Crystals of space group P3m1 compared by density and volume per atom

For 10 crystals of space group P3m1, the density and volume per atom listed here come from calculations with PBE, carried out in Quantum ESPRESSO. The mean atomic mass listed in the table is not a result of the calculations. It follows directly from the chemical formula.

```
crystal	mean atomic mass (u)	density (g/cm³)	volume per atom (Å³)
SiC3	16	3.267	8.1
GaBSbN3	41	6.074	11.1
Zr3Hf2TaN6	75	10.571	11.7
Zr2Nb6C3N5	53	7.492	11.7
AlInSbAs	85	4.716	29.8
CoNiSeS	57	6.768	14.0
Cd3Hg3Se5S	114	6.365	29.7
Ga2InAs3	80	5.149	25.7
Ti2V3MoN6	36	6.421	9.2
Al3Ga3Sb5P	77	4.507	28.5
```

Broadly speaking, a larger volume per atom goes hand in hand with a higher mean atomic mass in this table. The comparison between AlInSbAs and Cd3Hg3Se5S breaks the pattern. The volume per atom is 29.8 Å³ for AlInSbAs and 29.7 Å³ for Cd3Hg3Se5S, but the mean atomic mass of AlInSbAs, 85 u, is lower than the 114 u found for Cd3Hg3Se5S. Among the 4 entries that contain nitrogen, the mean volume per atom is 10.9 Å³, while for the others it is 22.6 Å³.